This table covers 10 crystals of space group C2 that contain arsenic. For each crystal it gives the formation energy and density. The values come from calculations with r2SCAN, run in VASP.

```
crystal        formation energy (eV/atom)  density (g/cm³)
In4SbAsP2                         -0.3134              5.2
Zn2Si2As3P                        -0.3079              4.4
Ga2In4Sb3As3                      -0.3005              5.6
Zn2Sn2As3P                        -0.2650              5.3
Zn2Ge2As3P                        -0.2437              5.1
Cd2Sn2As3P                        -0.1929              5.4
Zn2Pb2As3P                        -0.1175              6.4
Zn2SnPbSb2As2                     -0.1089              6.1
CdHgAs2P2                         -0.0422              6.0
In4B2Sb3As3                       -0.0169              5.9
```

Among these crystals, the density is highest for Zn2Pb2As3P (6.4 g/cm³). It is lowest for Zn2Si2As3P (4.4 g/cm³). Where the formation energy is higher, the density is usually higher too.

In4B2Sb3As3 and Zn2Pb2As3P form an exception. In4B2Sb3As3 has the higher formation energy of the two, with -0.0169 eV/atom against -0.1175 eV/atom. Its density, however, is lower, with 5.9 g/cm³ against 6.4 g/cm³. The tendency also fails for Zn2Ge2As3P and Ga2In4Sb3As3. Here Zn2Ge2As3P has a higher formation energy (-0.2437 eV/atom versus -0.3005 eV/atom). Its density, however, is lower (5.1 g/cm³ versus 5.6 g/cm³). Going down the group in Zn2Si2As3P 4.4 g/cm³, Zn2Ge2As3P 5.1 g/cm³, Zn2Sn2As3P 5.3 g/cm³, Zn2Pb2As3P 6.4 g/cm³, the density increases step by step.